We consider 15 crystals that contain strontium. Their volume per atom and formation energy, given in the table, are results of MACE-MPA-0 calculations carried out in MACE. The mean atomic mass requires no calculation of the kind described above, since it is fixed by the formula.

```
crystal        structure  mean atomic mass (u)  volume per atom (Å³)  formation energy (eV/atom)
SrCaZr2Nb4O16         C2                  39.1                  12.6                     -3.0365
Sr2NbAlO6           I4/m                  39.1                  12.2                     -3.1096
Sr3MgNb2O9         P-3m1                  41.1                  13.3                     -3.0198
Sr3LaTaAl3O12       Amm2                  42.8                  11.8                     -3.1567
Sr3HfTi2O9          Cmmm                  45.4                  12.9                     -3.3616
Sr2TiTaO6          Fm-3m                  50.0                  12.9                     -3.1985
BaSrLaRuO6            R3                  56.1                  15.7                     -2.5109
Sr2HfSnO6           C2/m                  56.8                  13.8                     -2.9810
Sr3Ta2NbO9         P-3m1                  57.4                  13.5                     -2.9904
BaSrCeSnO6          Pmmm                  58.0                  15.9                     -2.7957
BaSrHfNbO6      P4_2/mmc                  59.2                  14.3                     -3.1900
SrCo2AsP            Pmmn                  62.3                  17.5                     -0.7393
SrTaNO2           I4/mcm                  62.9                  13.4                     -2.4831
SrBiIO2             Cmcm                  91.1                  24.2                     -2.0051
SrIn2Pt             Cmcm                 128.1                  25.1                     -0.6830
```

The volume per atom ranges from 11.8 Å³ for Sr3LaTaAl3O12 to 25.1 Å³ for SrIn2Pt. On the whole, crystals with a larger volume per atom also have a higher mean atomic mass. The tendency does not hold in every case. Compare BaSrLaRuO6 and SrTaNO2: the former has the larger volume per atom (15.7 Å³ against 13.4 Å³), but its mean atomic mass is lower (56.1 u against 62.9 u).